Volume per atom, density and formation energy: values for crystals of space group R3m

The following entries cover 15 crystals of space group R3m. Their volume per atom, density and formation energy are calculated values, obtained with MACE-MPA-0+D3(BJ) in MACE 0.3.16.

| crystal | volume per atom (Å³) | density (g/cm³) | formation energy (eV/atom) |
|---|---|---|---|
| Al5SbAs4 | 23.75 | 3.9 | -0.34 |
| In5SbAs4 | 29.91 | 5.5 | -0.14 |
| BiAsTe2Se | 28.84 | 7.1 | -0.17 |
| Ga5SbAs4 | 23.92 | 5.3 | -0.26 |
| ZnBeSe2 | 19.85 | 4.9 | -0.69 |
| ZnPbTeSe | 32.36 | 6.1 | -0.31 |
| CaSnO3 | 13.46 | 5.1 | -2.37 |
| Hg2Pb3SeS4 | 24.40 | 8.4 | -0.41 |
| YAlO3 | 12.22 | 4.5 | -3.11 |
| Al6GaAs7 | 22.78 | 3.9 | -0.41 |
| Sc2O3 | 12.32 | 3.7 | -3.64 |
| ScBiO3 | 14.76 | 6.8 | -2.57 |
| GaSbTeSe2 | 25.25 | 6.3 | -0.31 |
| BaYbPBr | 30.98 | 5.6 | -1.74 |
| ZnCdSe2 | 25.71 | 5.4 | -0.61 |

A larger volume per atom generally goes with a higher formation energy in this table, with some exceptions. The tendency does not hold for BaYbPBr and Ga5SbAs4. With a volume per atom of 30.98 Å³, BaYbPBr exceeds Ga5SbAs4 (23.92 Å³), while its formation energy of -1.74 eV/atom is lower than the -0.26 eV/atom of Ga5SbAs4. At one end of the range stands In5SbAs4, with a formation energy of -0.14 eV/atom. At the other stands Sc2O3, with -3.64 eV/atom. The formation energy increases steadily along the series Al5SbAs4 -0.34 eV/atom, Ga5SbAs4 -0.26 eV/atom, In5SbAs4 -0.14 eV/atom, in which one element is replaced by the next below it in its group.